Using TPSS as implemented in VASP, we obtain the formation energy, density and effective hole mass of 19 crystals that contain nitrogen, shown in the table. The calculations do not produce the mean atomic mass, which follows from the chemical formula.

| crystal | formation energy (eV/atom) | density (g/cm³) | mean atomic mass (u) | hole mass (mₑ) |
|---|---|---|---|---|
| Al3P2N (Imm2) | -0.766 | 2.61 | 26.15 | 0.52 |
| Al5InN6 (P3m1) | -1.155 | 4.06 | 27.81 | 0.76 |
| Ga3B2N5 (I-4m2) | -0.469 | 5.48 | 30.08 | 0.50 |
| Sc2AlGaN4 (R3m) | -1.311 | 4.91 | 30.33 | 0.62 |
| GaAlN2 (P-4m2) | -0.989 | 4.68 | 31.18 | 0.49 |
| Al2Ga3N5 (I-4m2) | -0.895 | 4.95 | 33.32 | 0.48 |
| Sc5InN6 (P2/m) | -1.627 | 5.00 | 35.30 | 0.44 |
| Sc5InN6 (P-6m2) | -1.517 | 4.25 | 35.30 | 0.30 |
| ScGaN2 (R-3m) | -1.026 | 5.61 | 35.67 | 0.64 |
| Sc2AlInN4 (R3m) | -1.208 | 5.39 | 35.97 | 0.60 |
| YSc2GaN4 (R-3m) | -1.421 | 5.36 | 38.07 | 0.57 |
| AlGa5N6 (R3) | -0.677 | 5.57 | 38.30 | 0.44 |
| YGaN2 (P-4m2) | -0.815 | 5.22 | 46.66 | 1.47 |
| YGaN2 (R-3m) | -0.859 | 6.40 | 46.66 | 0.65 |
| ScInN2 (P-4m2) | -0.768 | 5.10 | 46.95 | 1.14 |
| ScInN2 (R-3m) | -0.870 | 6.40 | 46.95 | 0.41 |
| AlGaIn2N4 (Pm) | -0.349 | 5.90 | 47.80 | 0.23 |
| Ba2ZnN2 (I4/mmm) | -0.482 | 5.42 | 73.61 | 0.69 |
| Hf2SN2 (P-3m1) | -1.811 | 9.71 | 83.41 | 0.41 |

Knowing the density of a crystal here says little about its effective hole mass. Sc5InN6 (P2/m) and ScInN2 (P-4m2) have nearly the same density (5.00 g/cm³ and 5.10 g/cm³), but their effective hole mass differs clearly (0.44 mₑ against 1.14 mₑ).

Of all crystals listed, YGaN2 (P-4m2) shows the largest effective hole mass, at 1.47 mₑ, while AlGaIn2N4 shows the smallest, at 0.23 mₑ. Crystals that contain yttrium, 3 in number, reach a mean effective hole mass of 0.90 mₑ, while the others reach 0.54 mₑ.